Point defects in crystals that contain tellurium: calculated defect formation energy and maximum shift of a host atom

The defect formation energy and maximum shift of a host atom of 16 point defects in crystals that contain tellurium were calculated with SevenNet-l3i5, using SevenNet, and are collected in the table.

```
crystal,crystal structure,defect,defect formation energy (eV),max. shift of a host atom (Å)
MgTe,Imm2,"O interstitial, +0.5% biaxial strain in the (110) plane, cell of 33 atoms",-2.678,0.844
AgAuTe4,P2/c,"Ag vacancy, cell of 23 atoms",0.299,0.196
GeSb2Te2Se2,R-3m,"Ge-on-Se antisite, cell of 28 atoms",0.420,0.574
GaCuHg2Te4,I-4,"Cu interstitial, cell of 33 atoms",0.689,0.417
SrHfSb2Te2,Pmm2,"Sr-on-Te antisite (9-fold site), −0.75% biaxial strain in the (100) plane, cell of 24 atoms",0.739,0.412
Sb2TeSe2,–,"Sb vacancy, sheet, cell of 34 atoms",0.795,0.220
GeSb2Te4,R-3m,"Ge vacancy, cell of 27 atoms",1.099,0.179
Pb3Te2Se,P-3m1,"Pb-on-Te antisite, cell of 24 atoms",1.692,0.062
K5Te3,I4/m,"K vacancy (15-fold site), cell of 31 atoms",1.738,0.376
RuTeSe,Pmn2_1,"Se-on-Ru antisite, cell of 24 atoms",1.756,0.452
Na2Li2TeSe,R3m,"Te vacancy, cell of 23 atoms",2.331,0.628
WTeSe,–,"Se vacancy, sheet, cell of 35 atoms",2.420,0.125
ScSbTe2Se,–,"Sb-on-Sc antisite, sheet, cell of 35 atoms",2.574,0.212
Mg2Cd4TeS5,P3m1,"Cd-on-Te antisite, cell of 48 atoms",2.622,0.335
Zn3Cd2Te2S3,R3m,"Te vacancy (site 2 of 2), cell of 29 atoms",2.729,1.329
Zn6TeSe3S2,P3m1,"Se vacancy (site 1 of 3), cell of 35 atoms",3.690,0.767
```

With 1.329 Å, the Te vacancy in Zn3Cd2Te2S3 shows the largest maximum shift of a host atom of the crystals listed, whereas the Pb-on-Te antisite in Pb3Te2Se shows the smallest maximum shift of a host atom, 0.062 Å. Sorting the crystals by maximum shift of a host atom does not produce any clear ordering in defect formation energy. For the 3 crystals that contain sulfur, the maximum shift of a host atom averages 0.810 Å. The other crystals average 0.361 Å. All defects are taken as neutral. Their energies are given for atoms exchanged with the pure elements.